This table holds 13 crystals of space group R3. Its columns give the volume per atom, formation energy, band gap and density of states near the Fermi level. All values came from PBE calculations in VASP. Whether each crystal can be made was not settled by these calculations. Some are paper crystals only.

\begin{tabular}{lrrrr}
\hline
crystal & volume per atom (Å³) & formation energy (eV/atom) & band gap (eV) & DOS within 0.2 eV of the Fermi level (states/eV per atom) \\
\hline
TiCr3O6 & 9.98 & -2.2076 & 0.000 & 0.4 \\
VCuGe2O6 & 10.32 & -1.4889 & 0.000 & 0.6 \\
TaV2MoO6 & 10.62 & -2.1211 & 0.000 & 0.5 \\
Mn3FeSi4 & 11.37 & -0.4812 & 0.000 & 0.7 \\
MnIn2FeO6 & 11.39 & -1.4475 & 0.000 & 0.6 \\
Ni4PtSi3 & 12.14 & -0.4447 & 0.000 & 0.5 \\
Ni3PtSi4 & 12.43 & -0.3663 & 0.000 & 0.4 \\
CdCuSn2O6 & 12.64 & -1.2280 & 0.000 & 0.4 \\
NiIr3Si4 & 13.13 & -0.5442 & 0.000 & 0.3 \\
Al4NiCu3 & 13.39 & -0.2884 & 0.000 & 0.3 \\
Al3Pd4Sn & 15.82 & -0.7572 & 0.000 & 0.2 \\
Nb3AlPtMo3 & 16.44 & -0.2592 & 0.000 & 1.2 \\
Cu2MoSnSe6 & 22.95 & -0.1988 & 0.000 & 0.4 \\
\hline
\end{tabular}

Cu2MoSnSe6 had the largest volume per atom in the table, 22.95 Å³. TiCr3O6 had the smallest, 9.98 Å³. Formation energy and volume per atom tended to rise together. A higher formation energy usually came with a larger volume per atom. Ni3PtSi4 went against this. Its formation energy was higher than that of Al3Pd4Sn (-0.3663 eV/atom against -0.7572 eV/atom). Yet its volume per atom was smaller: 12.43 Å³ against 15.82 Å³. The mean volume per atom was 17.14 Å³ for the 3 crystals that contain tin. It was 12.12 Å³ for all other crystals.